Calculated values of shear modulus, density and mean nearest-neighbour distance are given below for 15 crystals of space group P3m1 that contain arsenic. All were obtained with SevenNet-l3i5 in SevenNet.

| crystal | shear modulus (GPa) | density (g/cm³) | mean nearest-neighbour distance (Å) |
|---|---|---|---|
| In2SbAs | 16 | 5.36 | 2.73 |
| Al2InSb2As | 18 | 4.48 | 2.62 |
| GaInBAs3 | 20 | 5.29 | 2.33 |
| In3SbAsP | 20 | 5.13 | 2.67 |
| Ga2InSbAs2 | 21 | 5.27 | 2.56 |
| GaInAs2 | 25 | 5.18 | 2.56 |
| In3AsPN | 27 | 5.44 | 2.41 |
| AlGa3In2As6 | 27 | 4.92 | 2.52 |
| AlGaInAs3 | 27 | 4.70 | 2.52 |
| Al2InAs3 | 28 | 4.25 | 2.52 |
| Al3SbAsP | 28 | 3.47 | 2.48 |
| Ga3SbAsP | 28 | 4.94 | 2.46 |
| Ga3AsP2 | 36 | 4.41 | 2.40 |
| Al3AsP2 | 38 | 2.79 | 2.39 |
| GaB2As3 | 41 | 5.38 | 2.13 |

The mean nearest-neighbour distance and the shear modulus tend to move in opposite directions, a larger mean nearest-neighbour distance usually being accompanied by a lower shear modulus. The tendency does not hold for Al2InAs3 compared with GaInBAs3. With mean nearest-neighbour distance values of 2.52 Å and 2.33 Å, their shear moduli are 28 GPa and 20 GPa, so the shear modulus of Al2InAs3 is higher. At the ends of the range of the shear modulus stand GaB2As3 (41 GPa) and In2SbAs (16 GPa). A similar mean nearest-neighbour distance does not imply a similar shear modulus: In3AsPN and Al3AsP2, with 2.41 Å and 2.39 Å, have a shear modulus of 27 GPa and 38 GPa, respectively. A mean shear modulus of 23 GPa is obtained for the 10 crystals that contain indium, compared with 34 GPa for the rest.